**Crystals that contain tin: maximum lasting d-shell moment and maximum instantaneous d-shell moment**

The following table contains the maximum lasting d-shell moment and maximum instantaneous d-shell moment of 13 crystals that contain tin. None of the values are measured. They were obtained from calculations with PBEsol+DMFT in w2dynamics. The crystal structures were relaxed beforehand with a different method, r2SCAN. The calculations assume a paramagnet at 600 K. Unlike the other columns, the mean atomic mass is not calculated but is fixed by the chemical formula.

\begin{tabular}{lrrrr}
\hline
crystal & structure & mean atomic mass (u) & max. lasting moment of a d shell (μB) & max. instantaneous moment of a d shell (μB) \\
\hline
Mn3Sn & Fm-3m & 70.9 & 3.67 & 3.801 \\
Fe2IrSn & F-43m & 105.7 & 2.67 & 2.839 \\
FeNi6Sn & P4/mmm & 65.8 & 2.60 & 2.797 \\
Fe2SnPb3 & Fmm2 & 142.0 & 2.27 & 2.574 \\
MoSnO4 & I4\_1md & 46.4 & 1.76 & 2.162 \\
NbRhSn & half-Heusler & 104.8 & 0.04 & 1.740 \\
TiSn & NiAs type & 83.3 & 0.13 & 1.601 \\
Ga4Co6GeSn3 & C2 & 75.8 & 0.29 & 1.379 \\
TiSnBr6 & Fm-3m & 80.8 & 0.00 & 1.342 \\
Ni3AuSn2 & P6/mmm & 101.7 & 0.10 & 0.972 \\
ZnCuSn2O6 & R3 & 46.2 & 0.93 & 0.970 \\
NiSn & CsCl type & 88.7 & 0.04 & 0.928 \\
HfPdSn & half-Heusler & 134.5 & 0.00 & 0.812 \\
\hline
\end{tabular}

Of all the entries, HfPdSn shows the smallest maximum instantaneous d-shell moment and Mn3Sn the largest, with values of 0.812 μB and 3.801 μB respectively. The maximum lasting d-shell moment and the maximum instantaneous d-shell moment tend to rise together: most crystals with a larger maximum lasting d-shell moment also have a larger maximum instantaneous d-shell moment. The comparison of ZnCuSn2O6 with NbRhSn runs against this pattern. Although ZnCuSn2O6 has a larger maximum lasting d-shell moment (0.93 μB versus 0.04 μB), its maximum instantaneous d-shell moment of 0.970 μB is smaller than that of NbRhSn (1.740 μB). If the table is divided into the 3 crystals that contain iron and the others, the mean maximum instantaneous d-shell moment of the two groups is 2.737 μB and 1.571 μB respectively.